Calculated volume per atom, minimum direct gap and density for crystals of space group Cmc2_1

For 17 crystals of space group Cmc2_1, volume per atom, minimum direct gap and density were computed with PBEsol, using VASP 6.6.1, and are collected below. For reference, the mean atomic mass is read off the formula rather than calculated.

| crystal | mean atomic mass (u) | volume per atom (Å³) | minimum direct gap (eV) | density (g/cm³) |
|---|---|---|---|---|
| La2Hf2O7 | 68 | 14.27 | 3.98 | 7.901 |
| TaZn2N3 | 59 | 12.49 | 2.27 | 7.840 |
| Ag5SbS4 | 79 | 19.96 | 0.63 | 6.565 |
| Cs2PbO3 | 87 | 22.16 | 1.58 | 6.505 |
| La2TiGeO7 | 46 | 12.24 | 2.73 | 6.293 |
| ZnGeO2 | 43 | 11.60 | 2.07 | 6.084 |
| La2Si2O7 | 41 | 11.30 | 4.15 | 5.956 |
| La2Ti2O7 | 44 | 12.44 | 2.92 | 5.894 |
| Ba2CdAs2 | 107 | 31.85 | 0.41 | 5.598 |
| In4CO4 | 59 | 18.47 | 1.10 | 5.346 |
| LiGe2N3 | 32 | 11.07 | 2.92 | 4.854 |
| BaSr2Sb2 | 111 | 38.87 | 0.54 | 4.752 |
| Cu2SiS3 | 42 | 17.09 | 1.48 | 4.069 |
| Na2NiO2 | 27 | 11.72 | 1.17 | 3.872 |
| Ti2SN2 | 31 | 17.65 | 1.39 | 2.931 |
| Ti2N2O | 28 | 16.27 | 2.16 | 2.853 |
| Al3P2N | 26 | 16.33 | 1.99 | 2.660 |

Looking down the volume per atom column, the values run from 11.07 Å³ for LiGe2N3 to 38.87 Å³ for BaSr2Sb2. As a rule, though with exceptions, the minimum direct gap is smaller in crystals whose volume per atom is larger. An exception is La2Hf2O7 against ZnGeO2. Its volume per atom is larger (14.27 Å³ against 11.60 Å³), yet its minimum direct gap is larger (3.98 eV against 2.07 eV). Averaged over the 3 crystals that contain germanium, the volume per atom is 11.64 Å³. The remaining crystals average 18.63 Å³.